Calculations with r2SCAN in VASP were carried out for 13 crystals that contain oxygen. The table gives the resulting maximum atomic spin moments. The crystal structures used in these calculations had previously been relaxed with PBE+U. The column for mean atomic mass is computed from the formula of each crystal and is independent of the method used.

| crystal | structure | max. spin moment of an atom (μB) | mean atomic mass (u) |
|---|---|---|---|
| Ba5VSn4O15 | Cmmm | 1.1 | 58.1 |
| NiCu7O8 | R-3m | 1.6 | 39.5 |
| Na2V3SnO8 | Cc | 1.8 | 31.8 |
| K2NaCr8O17 | Cm | 2.6 | 28.2 |
| Co3Hg3B4O12 | R3 | 2.7 | 46.1 |
| Co2Te3O8 | C2/c | 2.7 | 48.4 |
| CaNbCrO5 | C2/c | 2.7 | 33.1 |
| Ba4SrCr5O14 | P-3m1 | 2.8 | 46.7 |
| Li2CrPdO4 | C2/m | 2.8 | 29.5 |
| Mn3CrO8 | P6_3mc | 3.0 | 28.7 |
| V2FePb2O8 | P2_1/m | 3.6 | 53.9 |
| Fe2BiAsO6 | Cmc2_1 | 3.6 | 49.2 |
| Rb4Mn2O5 | C2/c | 3.7 | 48.3 |

The maximum atomic spin moment ranges from 1.1 μB for Ba5VSn4O15 to 3.7 μB for Rb4Mn2O5. Sorting the crystals by mean atomic mass does not bring out any consistent trend in the maximum atomic spin moment.